# Electron affinity, band gap and ionisation energy for films with (010) faces

SIESTA was used with vdW-DF-cx to calculate the electron affinity, band gap and ionisation energy of the 10 films with (010) faces tabulated below. Structures were taken as relaxed with PBEsol prior to the calculations reported here.

| crystal | crystal structure | film | electron affinity (eV) | band gap (eV) | ionisation energy (eV) |
|---|---|---|---|---|---|
| Ga3AsPN(010) | Cm | 5.5 Å | 4.6 | 0.647 | 5.231 |
| Ga4SbAs3(010) | Cm | 6.1 Å | 4.4 | 0.713 | 5.114 |
| Sc2S3(010) | C2/m | 16.4 Å | 4.2 | 1.040 | 5.253 |
| ZnGeN2(010) | Pna2_1 | 16.0 Å | 4.2 | 1.751 | 5.920 |
| MgZnO2(010) | C2/m | 6.0 Å | 3.5 | 1.154 | 4.605 |
| ZrS2(010) | P2_1/c | 12.7 Å | 3.2 | 0.710 | 3.925 |
| Cs2RbKS6(010) | Cm | 11.4 Å | 2.6 | 1.520 | 4.140 |
| CsGaSe3(010) | P2_1/c | 12.8 Å | 2.1 | 1.967 | 4.115 |
| LiLa2TaO6(010) | P2_1/c | 11.5 Å | 2.0 | 3.508 | 5.538 |
| ZrO2(010) | P2_1/c | 7.8 Å | 1.3 | 2.303 | 3.561 |

The values of electron affinity span from 1.3 eV (ZrO2(010)) up to 4.6 eV (Ga3AsPN(010)). As a rule, though not without exception, a larger electron affinity is accompanied by a smaller band gap in this set. One counter-example is ZnGeN2(010), whose electron affinity of 4.2 eV is larger than the 3.2 eV of ZrS2(010). Even so, its band gap is larger, at 1.751 eV compared with 0.710 eV. Splitting the table, the 3 crystals that contain oxygen average 2.3 eV in electron affinity, and the remainder 3.6 eV.